For 13 films that contain zinc, we calculated the surface energy, band gap, ionisation energy and electron affinity with r2SCAN, using the unnamed code, and the results are collected in the table below.

\begin{tabular}{lrrrrrr}
\hline
crystal & crystal structure & film & surface energy (J/m²) & band gap (eV) & ionisation energy (eV) & electron affinity (eV) \\
\hline
Mg2ZnHgO4(010) & Amm2 & 15.9 Å & 0.8 & 0.8 & 5.8 & 5.0 \\
ZnMoO4(110) & P2/c & 10.8 Å & 0.7 & 2.6 & 8.4 & 5.7 \\
Na2HfZnO4(010) & C2/m & 6.3 Å & 1.4 & 2.8 & 5.1 & 2.3 \\
ZnO(10-10) & wurtzite & 8.5 Å & 1.1 & 1.4 & 5.9 & 4.5 \\
ZnBe3Te2S2(11-20) & R3m & 3.8 Å & 0.3 & 3.6 & 6.2 & 2.6 \\
BaZnF4(010) & Cmc2\_1 & 14.6 Å & 0.3 & 5.4 & 7.5 & 2.1 \\
MgZn2P2(11-20) & P-3m1 & 3.9 Å & 0.7 & 1.8 & 5.2 & 3.4 \\
MgZnSe2(11-20) & R3m & 8.3 Å & 0.5 & 2.8 & 6.2 & 3.4 \\
Mg2Zn4Te3S3(010) & Cm & 6.2 Å & 0.3 & 2.9 & 6.1 & 3.2 \\
Mg2ZnSe2S(100) & Cmc2\_1 & 6.2 Å & 0.6 & 3.1 & 6.0 & 2.9 \\
Zn2SiO4(010) & Pbam & 4.7 Å & 1.2 & 2.2 & 5.2 & 3.1 \\
ZnSnO3(001) & C2/m & 5.9 Å & 0.8 & 2.5 & 7.9 & 5.4 \\
ZnInAsTe(11-20) & R3m & 8.6 Å & 0.4 & 1.4 & 5.3 & 3.9 \\
\hline
\end{tabular}

The values of the electron affinity span from 2.1 eV, found for BaZnF4(010), to 5.7 eV, found for ZnMoO4(110). Crystals with a larger band gap tend to have a smaller electron affinity.

Compare ZnMoO4(110) with ZnInAsTe(11-20). The band gap is larger for ZnMoO4(110) (2.6 eV against 1.4 eV), but the electron affinity of ZnMoO4(110) is larger (5.7 eV against 3.9 eV). The 6 crystals that contain oxygen have a mean electron affinity of 4.3 eV, while the others average 3.1 eV.